### Calculated volume per atom, density and Fermi velocity of crystals of two elements

We calculated the volume per atom, density and Fermi velocity of 8 crystals of two elements with r2SCAN+D3(BJ)-ATM+SOC in the unnamed code. The results are collected in the table below. The column with the mean atomic mass was not calculated. It is obtained from the formula of each crystal.

\begin{tabular}{lrrrr}
\hline
crystal & mean atomic mass (u) & volume per atom (Å³) & density (g/cm³) & mean Fermi velocity (×10⁵ m/s) \\
\hline
Pt2Si (I4/mmm) & 139.4 & 15.296 & 15.14 & 9.707 \\
CuAu3 (Cmmm) & 163.6 & 15.973 & 17.01 & 10.816 \\
NbGe2 (I4/mmm) & 79.4 & 16.078 & 8.20 & 7.381 \\
AgAu3 (Cmmm) & 174.7 & 17.128 & 16.94 & 11.747 \\
ZrTa (Cmmm) & 136.1 & 19.894 & 11.36 & 4.157 \\
InS (rock salt) & 73.4 & 22.053 & 5.53 & 7.979 \\
InSe (rock salt) & 96.9 & 24.776 & 6.49 & 8.536 \\
InTe (rock salt) & 121.2 & 29.773 & 6.76 & 9.596 \\
\hline
\end{tabular}

InTe has the largest volume per atom, 29.773 Å³. Pt2Si has the smallest, 15.296 Å³. As a rule of thumb for this table, the larger the volume per atom, the lower the density. Not every pair of crystals follows it. Compare InTe and InS. InTe has the larger volume per atom, 29.773 Å³ against 22.053 Å³. Its density, however, is higher: 6.76 g/cm³ against 5.53 g/cm³. Compare the two quantities that make up density. The volume per atom is larger for InTe, which on its own would lower its density. The mean atomic mass, 121.2 u for InTe against 73.4 u for InS, is also larger, and this effect is stronger. That is why InTe is the denser of the two. For CuAu3 and NbGe2, the volume per atom is 15.973 Å³ and 16.078 Å³, respectively, which is nearly the same. The density is 17.01 g/cm³ and 8.20 g/cm³, which is clearly different.